### Band gap, surface energy and work function calculated for films that contain selenium

We calculated the band gap, surface energy and work function of 10 films that contain selenium with PBE, using GPAW, and collect the results in the table below.

| crystal | crystal structure | film | band gap (eV) | surface energy (J/m²) | work function (eV) |
|---|---|---|---|---|---|
| CaZn3Se4(010) | Amm2 | 10.1 Å | 0.00 | 0.884 | 4.664 |
| Co2SeC(100) | Pmn2_1 | 7.0 Å | 0.00 | 0.621 | 5.133 |
| Fe2TeSe(11-20) | P-6m2 | 8.0 Å | 0.00 | 0.475 | 4.877 |
| CrSe(10-10) | NiAs type | 9.8 Å | 0.00 | 0.468 | 4.591 |
| TlBiSe2(11-20) | R-3m | 6.5 Å | 0.00 | 0.456 | 4.323 |
| Sn3Te2Se(11-20) | P-3m1 | 6.7 Å | 0.00 | 0.401 | 4.191 |
| Na2SeO(110) | P4/mmm | 6.2 Å | 0.00 | 0.289 | 4.316 |
| Cu2GeSe3(100) | Imm2 | 8.1 Å | 0.00 | 0.260 | 5.054 |
| AgSe(110) | zinc blende | 14.8 Å | 0.00 | 0.249 | 5.769 |
| PdSe2(001) | Pa-3 | 12.4 Å | 0.00 | 0.201 | 4.872 |

Within this set, the surface energy and the work function show no clear relation to each other. The highest surface energy in the table belongs to CaZn3Se4(010) (0.884 J/m²) and the lowest surface energy to PdSe2(001) (0.201 J/m²).